Crystals that contain tantalum compared by formation energy and volume per atom

Calculations with r2SCAN, run in VASP, supplied the formation energy and volume per atom of the 15 crystals that contain tantalum collected in the table below.

```
crystal,structure,formation energy (eV/atom),volume per atom (Å³)
TaVCN,R-3m,-0.878,9.98
TaNO,P2_1/c,-2.203,10.72
TiTa3C4,C2/m,-0.850,10.93
ZrTa2N3,P-3m1,-1.330,11.09
YTaSiGeO8,I-4m2,-2.928,11.49
HfTa2C3,I4/mmm,-0.891,11.52
Ta2ZnO6,P4_2/mnm,-2.812,11.52
HfTaC2,C2/m,-0.984,11.72
TaSbO5,Pmc2_1,-2.263,13.69
BaSrScTaO6,F-43m,-3.506,13.74
TaVRu2,P4/mmm,-0.334,14.60
ZrTa2Si6,C222,-0.466,15.07
TaPt7Si8,Pm,-0.633,15.25
TaW7,Cmmm,-0.030,16.17
ZrTaF6,Fm-3m,-3.080,17.87
```

Knowing the formation energy of a crystal here says little about its volume per atom, as the two do not follow each other in any clear way. A mean volume per atom of 10.60 Å³ for the 3 crystals that contain nitrogen stands against 13.63 Å³ for all the others.